Listed here are 12 crystals of three elements with their maximum zone-centre phonon frequencies without LO shift. The values come from calculations with SevenNet-0, run in SevenNet 0.13.0. Mean atomic masses in the table come directly from the formulas, not from the calculations.

\begin{tabular}{lrr}
\hline
crystal & max. phonon at Γ, no LO shift (cm⁻¹) & mean atomic mass (u) \\
\hline
Sc6GaN7 (C2/m) & 656 & 31.3 \\
TaNbN2 (P-6m2) & 603 & 75.5 \\
HfPbO3 (cubic perovskite) & 538 & 86.7 \\
ZnCdO2 (P-4m2) & 464 & 52.4 \\
TaMoC2 (P4/mmm) & 432 & 75.2 \\
KVS2 (R3m) & 298 & 38.5 \\
NiCu2Sn (Amm2) & 227 & 76.1 \\
In3Ni8Bi (P-6m2) & 207 & 85.2 \\
CoAuSb4 (P2/m) & 203 & 123.8 \\
Zr3Cu4Pb2 (P-62m) & 196 & 104.7 \\
Zn3Pt10Sn3 (Amm2) & 177 & 156.4 \\
Zn6Te5Se (C2/m) & 134 & 92.4 \\
\hline
\end{tabular}

In this set the maximum zone-centre phonon frequency without LO shift is highest for Sc6GaN7 (656 cm⁻¹) and lowest for Zn6Te5Se (134 cm⁻¹). The mean atomic mass and the maximum zone-centre phonon frequency without LO shift mostly move in opposite directions in this table. Against the trend, TaNbN2 combines a higher mean atomic mass than KVS2 (75.5 u versus 38.5 u) with a higher maximum zone-centre phonon frequency without LO shift (603 cm⁻¹ versus 298 cm⁻¹). A further exception is HfPbO3: its mean atomic mass of 86.7 u is higher than the 75.2 u of TaMoC2, yet its maximum zone-centre phonon frequency without LO shift of 538 cm⁻¹ is higher than that of TaMoC2 (432 cm⁻¹).